Calculated values of the density of states near the Fermi level and lattice parameter a are given below for 6 crystals of space group Immm that contain aluminium. They were obtained with r2SCAN, using GPAW. Unlike the other quantities, the mean atomic mass follows from the formula and is not a calculated result.

| crystal | DOS within 0.2 eV of the Fermi level (states/eV per atom) | mean atomic mass (u) | a (Å) |
|---|---|---|---|
| AlMo3 | 0.718 | 78.7 | 3.1776 |
| Ba3Al2Si2 | 0.398 | 74.6 | 4.3194 |
| Y2AlSi2 | 0.445 | 52.2 | 4.0758 |
| Al2Cu | 0.326 | 39.2 | 2.7711 |
| Al2Ni | 0.268 | 37.6 | 3.0542 |
| TiAl2 | 0.860 | 33.9 | 2.8082 |

The lattice parameter a ranges from 2.7711 Å for Al2Cu to 4.3194 Å for Ba3Al2Si2. As a rule, though not without exceptions, the crystals with the higher mean atomic masses are also those with the larger lattice parameters a. An exception is provided by AlMo3 and Ba3Al2Si2. The mean atomic mass is higher for AlMo3, at 78.7 u compared with 74.6 u, yet the lattice parameter a of AlMo3 is smaller, at 3.1776 Å compared with 4.3194 Å.